Below are shear modulus and bulk modulus of 19 crystals of three elements. None of the values is measured. They were computed in UPET 0.3.1 with PET-OMat-S.

| crystal | structure | shear modulus (GPa) | bulk modulus (GPa) |
|---|---|---|---|
| LaNbC2 | R-3m | 104.8 | 169.79 |
| MnGeS2 | C2/m | 36.0 | 62.32 |
| TiTaN2 | P-3m1 | 148.3 | 279.45 |
| FeCoPd2 | Pmm2 | 46.2 | 164.15 |
| Mo3PC2 | R32 | 145.7 | 282.81 |
| TbYAl8 | Imm2 | 47.1 | 74.78 |
| NaCo4Sb12 | Im-3 | 49.0 | 79.96 |
| CoNi2Cu | R-3m | 81.6 | 181.20 |
| TaMoC2 | P4/mmm | 162.1 | 323.32 |
| FeCo2Sn | Heusler | 45.5 | 154.87 |
| W3MoO12 | P4/mmm | 122.4 | 212.76 |
| Zn2Ni3Pt | C2/m | 57.8 | 168.26 |
| PdBiSb | P-1 | 15.4 | 55.28 |
| SrGaAg2 | R-3m | 16.6 | 41.59 |
| Al2GaSb3 | P3m1 | 28.9 | 48.38 |
| ZnCdP4 | F222 | 29.4 | 47.13 |
| CrMoSb4 | P2 | 35.1 | 54.84 |
| FePt3B4 | Pm | 52.4 | 241.72 |
| Al5GaN6 | P-6m2 | 108.8 | 186.58 |

Sorting by shear modulus roughly sorts by bulk modulus too. The crystals with a higher shear modulus mostly show a higher bulk modulus. The trend fails for LaNbC2 and FePt3B4. By shear modulus, LaNbC2 is ahead: 104.8 GPa against 52.4 GPa. By bulk modulus, the result is lower for LaNbC2: 169.79 GPa against 241.72 GPa. The shear modulus spans from 15.4 GPa for PdBiSb to 162.1 GPa for TaMoC2. Mean shear modulus: 137.5 GPa for the 3 crystals that contain carbon, 57.5 GPa for all others.